The table that follows gathers 12 crystals of two elements together with their density of states near the Fermi level and Fermi velocity. The values are not measured but calculated, with AM05 as implemented in Quantum ESPRESSO 7.5. The geometries come from an earlier relaxation with PBEsol. Note that only the mean atomic mass is not calculated here: it is determined by the formula.

| crystal | DOS within 0.2 eV of the Fermi level (states/eV per atom) | mean atomic mass (u) | mean Fermi velocity (×10⁵ m/s) |
|---|---|---|---|
| SnSb (I-4m2) | 0.5 | 120 | 10.289 |
| TiSb (NiAs type) | 0.9 | 85 | 2.550 |
| CuRh (WC type) | 1.4 | 83 | 2.591 |
| NiPd (R-3m) | 1.6 | 83 | 2.922 |
| CuRu (WC type) | 1.2 | 82 | 3.711 |
| ZrCu (CsCl type) | 1.4 | 77 | 3.043 |
| SnS (WC type) | 0.3 | 75 | 7.160 |
| CoCu (WC type) | 1.1 | 61 | 3.078 |
| CoCu (P4/nmm) | 1.0 | 61 | 3.105 |
| TiCu (P4/nmm) | 0.6 | 56 | 3.785 |
| GeS (WC type) | 0.3 | 52 | 7.423 |
| CoSi2 (fluorite) | 0.3 | 38 | 7.631 |

Although the Fermi velocity of CuRu (3.711 ×10⁵ m/s) is close to that of TiCu (3.785 ×10⁵ m/s), their densities of states near the Fermi level differ markedly, at 1.2 states/eV per atom and 0.6 states/eV per atom. I find that Fermi velocity and density of states near the Fermi level tend to move in opposite directions: where the Fermi velocity is higher, the density of states near the Fermi level is usually lower. A counterexample: CuRu (Fermi velocity 3.711 ×10⁵ m/s, density of states near the Fermi level 1.2 states/eV per atom) and TiSb (Fermi velocity 2.550 ×10⁵ m/s, density of states near the Fermi level 0.9 states/eV per atom). The Fermi velocity of CuRu is higher, yet its density of states near the Fermi level is higher. Among the crystals that contain copper, of which there are 6, the density of states near the Fermi level averages 1.1 states/eV per atom, while among the rest it averages 0.7 states/eV per atom.